# Change in volume per atom and distance to the site's neighbours across antimony-doped crystals that contain sulfur

Below are 10 antimony-doped crystals that contain sulfur with their change in volume per atom and distance to the site's neighbours, calculated with PBE+D3(BJ) using GPAW.

| crystal | crystal structure | defect | change in volume (%) | mean distance to neighbours (Å) |
|---|---|---|---|---|
| Ga3InSe3S | P3m1 | Sb-doped, cell of 32 atoms | 0.31 | 2.580 |
| Hf2SeS3 | P3m1 | Sb-doped, cell of 24 atoms | 1.04 | 2.923 |
| HfSeS | P-3m1 | Sb-doped, cell of 24 atoms | 1.75 | 2.722 |
| In2SeS | P-6m2 | Sb-doped, cell of 32 atoms | 0.89 | 2.827 |
| Ga4Se3S | P3m1 | Sb-doped, +2% biaxial strain in the (0001) plane, cell of 32 atoms | -0.24 | 2.604 |
| WMoSe3S | P3m1 | Sb-doped, cell of 24 atoms | 0.67 | 2.748 |
| Mo2SeS3 | P3m1 | Sb-doped, cell of 24 atoms | 0.87 | 2.773 |
| TiSnTeS3 | P3m1 | Sb-doped, cell of 24 atoms | -0.48 | 2.891 |
| Mo4Te3Se2S3 | P3m1 | Sb-doped, cell of 36 atoms | -0.55 | 2.765 |
| ZrSeS | P3m1 | Sb-doped, cell of 27 atoms | -0.46 | 2.957 |

Of all entries, Sb-doped HfSeS has the largest change in volume per atom (1.75 %) and Sb-doped Mo4Te3Se2S3 the smallest change in volume per atom (-0.55 %). The distance to the site's neighbours and the change in volume per atom show no clear relation in this table. Compare Sb-doped Mo2SeS3 and Sb-doped Mo4Te3Se2S3. Their distance to the site's neighbours is nearly equal, 2.773 Å and 2.765 Å, while their change in volume per atom clearly differs, 0.87 % and -0.55 %.